## Crystals of two elements: density and volume per atom

For 17 crystals of two elements, the density and volume per atom shown below come from calculations with TASK, run in GPAW. No calculation was needed for the mean atomic mass, which the formula determines.

\begin{tabular}{lrrrr}
\hline
crystal & structure & density (g/cm³) & volume per atom (Å³) & mean atomic mass (u) \\
\hline
InAs & wurtzite & 5.21 & 30.3 & 95 \\
BaSi2 & CdI2 type & 3.76 & 28.5 & 64 \\
CdS & wurtzite & 4.33 & 27.7 & 72 \\
AuSn & NiAs type & 10.89 & 24.1 & 158 \\
GaAs & wurtzite & 5.01 & 24.0 & 72 \\
GaP & wurtzite & 3.89 & 21.5 & 50 \\
ZnS & wurtzite & 3.82 & 21.2 & 49 \\
ZnO & wurtzite & 5.37 & 12.6 & 41 \\
SnO2 & rutile & 6.64 & 12.6 & 50 \\
GaN & wurtzite & 5.79 & 12.0 & 42 \\
CuO & Cccm & 5.72 & 11.5 & 40 \\
TiO2 & P4\_2/mnm & 3.98 & 11.1 & 27 \\
AlN & wurtzite & 3.11 & 10.9 & 20 \\
SiC & wurtzite & 3.10 & 10.7 & 20 \\
SiC & P6\_3mc & 3.11 & 10.7 & 20 \\
WC & WC type & 15.40 & 10.6 & 98 \\
MgB2 & P6/mmm & 2.45 & 10.4 & 15 \\
\hline
\end{tabular}

As a rule, mean atomic mass and density rise together in this table. The tendency has exceptions, among them BaSi2 and CuO. Although the mean atomic mass of BaSi2 is higher, at 64 u against 40 u, its density is lower: 3.76 g/cm³ against 5.72 g/cm³. The explanation is space. Each atom of BaSi2 occupies 28.5 Å³, compared with 11.5 Å³ in CuO, and that more than offsets the greater mass of its atoms.